# Films with (10-10) faces: minimum direct gap and electron affinity

The table gives calculated values of the minimum direct gap and electron affinity for 9 films with (10-10) faces. The calculations were done in GPAW 26.7.0 with HSE06@PBE. A separate method, r2SCAN, was used to relax the crystal structures before these calculations were made.

```
crystal          crystal structure             film  minimum direct gap (eV)  electron affinity (eV)
KAlMo2O8(10-10)              P-3m1            9.7 Å                     2.20                    5.52
CdS(10-10)                wurtzite            7.1 Å                     2.49                    4.12
Ga2InP3(10-10)              P6_3mc            6.8 Å                     1.98                    3.57
Mg3Se2S(10-10)               P-3m1           13.1 Å                     1.78                    3.33
ZnSe(10-10)                 P6_3mc            3.5 Å                     3.17                    3.32
MgTe(10-10)               wurtzite            4.0 Å                     3.67                    2.65
AlN(10-10)                wurtzite           16.3 Å                     4.15                    2.49
BeS(10-10)                wurtzite           14.8 Å                     5.18                    2.43
SiC(10-10)                wurtzite  5.3 Å, H-capped                     4.61                    1.21
```

The largest minimum direct gap is found for BeS(10-10) and the smallest for Mg3Se2S(10-10), with values of 5.18 eV and 1.78 eV. In most cases, a crystal with a larger minimum direct gap has a smaller electron affinity. KAlMo2O8(10-10) departs from this tendency: its minimum direct gap is larger than that of Mg3Se2S(10-10) (2.20 eV against 1.78 eV), yet its electron affinity is larger (5.52 eV against 3.33 eV).